Maximum atomic spin moment and gap between filled and empty levels of bismuth-doped crystals: calculated values

The values in the table are the maximum atomic spin moment and gap between filled and empty levels of 10 bismuth-doped crystals, each calculated with r2SCAN in VASP 6.6.1.

```json
[
  {"crystal": "Zn3Al2Se6", "crystal structure": "R3", "defect": "Bi-doped, cell of 44 atoms", "max. spin moment of an atom (μB)": 0.262, "gap between filled and empty levels (eV)": 0.00},
  {"crystal": "MgZn2CdO4", "crystal structure": "R3m", "defect": "Bi-doped, cell of 32 atoms", "max. spin moment of an atom (μB)": 0.064, "gap between filled and empty levels (eV)": 0.00},
  {"crystal": "CdSiP2", "crystal structure": "I-42d", "defect": "Bi-doped, cell of 40 atoms", "max. spin moment of an atom (μB)": 0.197, "gap between filled and empty levels (eV)": 0.00},
  {"crystal": "MnAl2O4", "crystal structure": "spinel", "defect": "Bi-doped, cell of 56 atoms", "max. spin moment of an atom (μB)": 4.434, "gap between filled and empty levels (eV)": 0.00},
  {"crystal": "ZnAg2SiTe4", "crystal structure": "I-4", "defect": "Bi-doped, cell of 40 atoms", "max. spin moment of an atom (μB)": 0.114, "gap between filled and empty levels (eV)": 0.14},
  {"crystal": "Cu2HgSiTe4", "crystal structure": "I-42m", "defect": "Bi-doped, cell of 40 atoms", "max. spin moment of an atom (μB)": 0.224, "gap between filled and empty levels (eV)": 0.15},
  {"crystal": "Sn2O3", "crystal structure": "–", "defect": "Bi-doped, sheet, cell of 30 atoms", "max. spin moment of an atom (μB)": 0.189, "gap between filled and empty levels (eV)": 0.19},
  {"crystal": "MgCd2Te2Se", "crystal structure": "P3m1", "defect": "Bi-doped, cell of 24 atoms", "max. spin moment of an atom (μB)": 0.309, "gap between filled and empty levels (eV)": 0.22},
  {"crystal": "WMoSe2S2", "crystal structure": "–", "defect": "Bi-doped, sheet, cell of 36 atoms", "max. spin moment of an atom (μB)": 0.183, "gap between filled and empty levels (eV)": 0.28},
  {"crystal": "Sr3GeO5", "crystal structure": "P-43m", "defect": "Bi-doped, cell of 36 atoms", "max. spin moment of an atom (μB)": 0.174, "gap between filled and empty levels (eV)": 0.69}
]
```

There was no obvious pattern connecting the gap between filled and empty levels to the maximum atomic spin moment in this set.